## Outward shift of the neighbours, defect formation energy, maximum shift of a host atom and density of states near the Fermi level across point defects in crystals that contain cobalt

I ran PBEsol calculations in the unnamed plane-wave code for 14 point defects in crystals that contain cobalt. The table gives their outward shift of the neighbours, defect formation energy, maximum shift of a host atom and density of states near the Fermi level.

```
crystal,crystal structure,defect,mean outward shift of neighbours (Å),defect formation energy (eV),max. shift of a host atom (Å),DOS within 0.4 eV of the Fermi level (states/eV per atom)
FeCo8Ni3,P-31m,"Fe-on-Ni antisite (site 1 of 2), cell of 36 atoms",0.001,-0.12,0.006,1.069
FeCo2Ni,P3m1,"Co vacancy (next to 9 Co and 3 Fe), cell of 35 atoms",-0.021,2.11,0.045,1.097
LiCo2,P6_3/mmc,"Li-on-Co antisite (site 1 of 2), cell of 36 atoms",0.051,0.76,0.068,0.971
Fe4Co3Rh,P4/mmm,"Co vacancy (site 3 of 3), cell of 31 atoms",-0.071,1.82,0.071,0.784
Co5NiS8,F-43m,"Co vacancy (6-fold site), cell of 27 atoms",0.037,2.56,0.079,0.597
Fe6Co3Ni2Pd,Cmmm,"Pd-on-Fe antisite (next to 4 Co, 4 Fe, 2 Ni and 2 Pd), cell of 24 atoms",0.030,0.13,0.082,1.015
MnCoB2,I-4m2,"Mn vacancy, cell of 31 atoms",-0.019,2.64,0.089,0.684
Al4CoIr2,R-3m,"Ir-on-Al antisite (13-fold site), cell of 28 atoms",0.007,2.33,0.102,0.594
Nb2Co9W,R3m,"Co vacancy (site 3 of 3), cell of 35 atoms",-0.019,2.12,0.115,1.004
Al2CoNi,P2_1,"Al-on-Ni antisite, cell of 32 atoms",0.034,0.67,0.139,0.623
CoSn2,I4/mcm,"Sn vacancy, cell of 23 atoms",-0.018,1.56,0.225,0.671
TiAl5Co,P4/mmm,"Co-on-Al antisite (11-fold site), cell of 28 atoms",-0.084,0.46,0.328,0.475
CoSbS,Pmn2_1,"Sb-on-Co antisite, cell of 24 atoms",0.281,3.84,0.357,0.352
MnCoSb6,C2/m,"Sb vacancy (site 1 of 4), cell of 31 atoms",-0.031,2.58,0.402,0.521
```

The Sb vacancy in MnCoSb6 has the largest maximum shift of a host atom in the table, at 0.402 Å. The Fe-on-Ni antisite in FeCo8Ni3 has the smallest, at 0.006 Å. Density of states near the Fermi level and maximum shift of a host atom mostly move in opposite directions. Where the density of states near the Fermi level is higher, the maximum shift of a host atom is usually smaller. Compare the Co vacancy in Nb2Co9W with the Co vacancy in Co5NiS8. The Co vacancy in Nb2Co9W has the higher density of states near the Fermi level of the two, 1.004 states/eV per atom against 0.597 states/eV per atom. Its maximum shift of a host atom is still larger, 0.115 Å against 0.079 Å. The Sn vacancy in CoSn2 and the Ir-on-Al antisite in Al4CoIr2 form a further exception. The Sn vacancy in CoSn2 has 0.671 states/eV per atom for its density of states near the Fermi level and the Ir-on-Al antisite in Al4CoIr2 has 0.594 states/eV per atom, so the density of states near the Fermi level of the Sn vacancy in CoSn2 is higher. Even so, the Sn vacancy in CoSn2 has a maximum shift of a host atom of 0.225 Å, which is larger than the 0.102 Å of the Ir-on-Al antisite in Al4CoIr2. The 4 crystals that contain iron have a mean maximum shift of a host atom of 0.051 Å. The others average 0.190 Å.

The defect energies refer to exchange of atoms with the pure elements. The defects themselves are neutral.